### Calculated longitudinal speed of sound, mean nearest-neighbour distance and Debye temperature of crystals of space group C2

Listed in the table are the longitudinal speed of sound, mean nearest-neighbour distance and Debye temperature of 15 crystals of space group C2, computed with PET-OMat-S using the UPET 0.3.1 code. A word of caution: calculations like these say nothing about whether every crystal here can be made, and some of them are known only on paper.

```
crystal,longitudinal speed of sound (km/s),mean nearest-neighbour distance (Å),elastic Debye temperature (K)
AlIn3Ag4Te8,3.146,2.77,160.6
Mg2Cd2Te3Se,3.437,2.72,175.3
Cd2CuAg3Sn2Se8,3.459,2.57,183.1
Al3InCu2Au2Te8,3.466,2.65,188.8
Cu2NCl,4.347,2.05,189.5
LiAg3Pt2H4,3.169,1.83,196.4
CsRbLa2Si8,4.501,2.69,269.7
NiPd5C2,4.664,2.00,312.4
Ga4Co6Ge3Sn,4.865,2.43,345.7
Ti3GeO8,7.703,1.79,364.8
MgZn3C4N8,5.732,1.43,372.6
VCo3NiMo,5.994,2.51,449.7
Si3GeO8,4.910,1.64,470.9
ZrHfTi2Si6Ge2,6.351,2.62,501.2
TaNbC2,6.460,2.15,505.9
```

TaNbC2 stands out with the highest Debye temperature in the table (505.9 K), while the lowest Debye temperature belongs to AlIn3Ag4Te8 (160.6 K). A higher longitudinal speed of sound and a higher Debye temperature tend to go together in these crystals, even if not every crystal fits the pattern. Look at Ti3GeO8 and Si3GeO8 to see that the rule is not strict: Ti3GeO8 has a higher longitudinal speed of sound (7.703 km/s against 4.910 km/s), but a lower Debye temperature (364.8 K against 470.9 K). Averaged over the 3 crystals that contain tellurium, the Debye temperature is 174.9 K. For the remaining crystals the average is 346.8 K.